The table lists elastic constant C12, minimum direct gap and density for 12 crystals that contain oxygen. All values were calculated with PBEsol in VASP 6.6.1.

| crystal | C12 (GPa) | minimum direct gap (eV) | density (g/cm³) |
|---|---|---|---|
| BPO4 (I-4) | -38.8 | 7.489 | 2.74 |
| CO2 (I-42d) | -20.7 | 7.993 | 3.19 |
| K3Mo2IO7 (P6_3/mmc) | 16.9 | 2.809 | 3.60 |
| CsCdAs3O6 (R3) | 17.6 | 2.638 | 4.30 |
| Na3LiO2 (R-3m) | 24.1 | 1.087 | 1.64 |
| CO2 (P4_32_12) | 24.3 | 6.654 | 3.22 |
| Ca4Bi2O (I4/mmm) | 25.3 | 1.033 | 5.46 |
| KLiO (I4/mmm) | 26.6 | 1.585 | 1.76 |
| K2SrNb2O7 (I4/mmm) | 52.2 | 1.919 | 4.51 |
| NaTaO3 (P4/mbm) | 73.0 | 2.636 | 7.01 |
| Y2O3 (P-4m2) | 109.3 | 1.608 | 4.90 |
| ZrSnPb2O6 (P4/mmm) | 134.2 | 2.377 | 8.61 |

A higher elastic constant C12 mostly goes with a higher density. Compare KLiO and K3Mo2IO7. For KLiO, the elastic constant C12 is 26.6 GPa, for K3Mo2IO7 it is 16.9 GPa. So the elastic constant C12 of KLiO is higher. But the density of KLiO, 1.76 g/cm³, is lower than that of K3Mo2IO7, 3.60 g/cm³. Na3LiO2 and CO2 (I-42d) likewise do not follow the tendency. For Na3LiO2, the elastic constant C12 is 24.1 GPa. For CO2 (I-42d), it is -20.7 GPa. The density is 1.64 g/cm³ for Na3LiO2 and 3.19 g/cm³ for CO2 (I-42d). So Na3LiO2 has the higher elastic constant C12, but its density is lower. ZrSnPb2O6 has the highest elastic constant C12 in the table, 134.2 GPa. The lowest elastic constant C12 belongs to BPO4, with -38.8 GPa.